Crystals with the rock-salt structure that contain selenium: lattice parameter a and maximum atomic spin moment

The lattice parameter a and maximum atomic spin moment listed here for 6 crystals with the rock-salt structure that contain selenium are calculated values. We obtained them with PBE in VASP 6.6.1.

```
crystal  a (Å)  max. spin moment of an atom (μB)
TbSe      5.86                             5.485
EuSe      6.10                             6.595
NiSe      3.53                             0.287
HoSe      5.84                             3.383
FeSe      5.16                             3.009
NdSe      6.03                             3.246
```

Of the crystals listed, EuSe has the largest maximum atomic spin moment (6.595 μB) and NiSe the smallest (0.287 μB). Across the table, a larger lattice parameter a tends to go with a larger maximum atomic spin moment. NdSe and TbSe go against this tendency. NdSe has the larger lattice parameter a of the two (6.03 Å against 5.86 Å), yet its maximum atomic spin moment (3.246 μB) is smaller than that of TbSe (5.485 μB). With lattice parameters a of 6.10 Å and 6.03 Å, EuSe and NdSe are nearly alike in this respect. Their maximum atomic spin moments, however, are 6.595 μB and 3.246 μB.